## Computed minimum direct gap and surface energy for a set of films with (110) faces that contain sulfur

What follows is a table of 6 films with (110) faces that contain sulfur together with their minimum direct gap and surface energy, each value calculated with PBE in GPAW with local orbitals.

| crystal | crystal structure | film | minimum direct gap (eV) | surface energy (J/m²) |
|---|---|---|---|---|
| TiSnS4(110) | Imma | 10.2 Å | 0.8 | 0.3 |
| Sn2TeS3(110) | Imm2 | 10.9 Å | 0.2 | 0.3 |
| MgSnPb4S6(110) | P2/m | 7.2 Å | 1.5 | 0.4 |
| CdS(110) | zinc blende | 12.5 Å | 1.5 | 0.4 |
| CuInS2(110) | I-42d | 5.9 Å | 0.9 | 0.5 |
| AlCuS2(110) | I-42d | 9.4 Å | 1.7 | 0.6 |

In general, a higher surface energy goes along with a larger minimum direct gap in these crystals, with some exceptions. The tendency does not hold for CuInS2(110) and MgSnPb4S6(110). Here the crystal with the higher surface energy is CuInS2(110) (0.5 J/m² against 0.4 J/m²), but the minimum direct gap of CuInS2(110) (0.9 eV) is smaller than that of MgSnPb4S6(110) (1.5 eV). For the 3 entries that contain tin, the surface energy averages 0.3 J/m², compared with 0.5 J/m² for all other entries.